**Computed densities of states near the Fermi level of selected crystals that contain titanium**

Using SIESTA at the WC level, we calculated the densities of states near the Fermi level of 9 crystals that contain titanium. The values are listed below. Before these calculations, all structures were relaxed using r2SCAN. The mean atomic mass needs no calculation, since it follows from the formula alone.

```
crystal             DOS within 0.2 eV of the Fermi level (states/eV per atom)  mean atomic mass (u)
ZrTi3N4 (I4/mmm)                                                         0.42                    36
Ti2Nb2CN3 (P4mm)                                                         0.42                    42
ZrTiMo2N4 (P4mm)                                                         0.63                    48
Ti2SiGe (C2/m)                                                           0.56                    49
TiMoSi2 (Pmn2_1)                                                         0.50                    50
SrTiBi2O6 (P4/mmm)                                                       0.60                    65
Hf2TiMoC4 (C2/m)                                                         0.35                    69
TiTaSi2Ge2 (C2)                                                          0.30                    72
Hf2TiMoSi4 (Pm)                                                          0.53                    77
```

The mean atomic mass and the density of states near the Fermi level do not appear to be related in any clear way for these crystals. Of the crystals in the table, ZrTiMo2N4 has the highest density of states near the Fermi level (0.63 states/eV per atom) and TiTaSi2Ge2 the lowest density of states near the Fermi level (0.30 states/eV per atom).